**Calculated surface energy, work function and net spin moment per atom of films that contain iron**

The table lists the surface energy, work function and net spin moment per atom of 10 films that contain iron. All values come from calculations with PBEsol in SIESTA.

\begin{tabular}{lrrrrr}
\hline
crystal & crystal structure & film & surface energy (J/m²) & work function (eV) & net moment per atom (μB) \\
\hline
FeCoPd(110) & I4mm & 9.7 Å & 2.4 & 4.5 & 1.6 \\
Fe2Si(11-20) & P-3m1 & 5.8 Å & 2.6 & 4.8 & 1.1 \\
FeNi5(110) & Pmmm & 6.0 Å & 2.6 & 5.0 & 1.0 \\
MnFeNiPt(11-20) & R3m & 4.0 Å & 2.7 & 4.2 & 1.9 \\
MnFe2Ni3(110) & Pmmm & 4.0 Å & 2.7 & 4.6 & 1.9 \\
VFe(110) & CsCl type & 16.1 Å & 2.8 & 4.2 & 0.2 \\
FeCoNi(010) & Imm2 & 5.3 Å & 3.1 & 4.5 & 1.8 \\
Fe3NiB2(110) & Fmm2 & 7.2 Å & 3.1 & 4.3 & 1.1 \\
Fe2Ni(110) & I4/mmm & 5.2 Å & 3.1 & 4.2 & 2.1 \\
FeW3(110) & Fm-3m & 4.4 Å & 3.3 & 4.5 & 0.4 \\
\hline
\end{tabular}

No clear pattern connects the work functions in this table with the net spin moments per atom. The mean net spin moment per atom is 1.6 μB for the 6 crystals that contain nickel and 0.8 μB for all other entries. Fe2Ni(110) shows the largest net spin moment per atom in the table, at 2.1 μB, while VFe(110) shows the smallest net spin moment per atom, at 0.2 μB.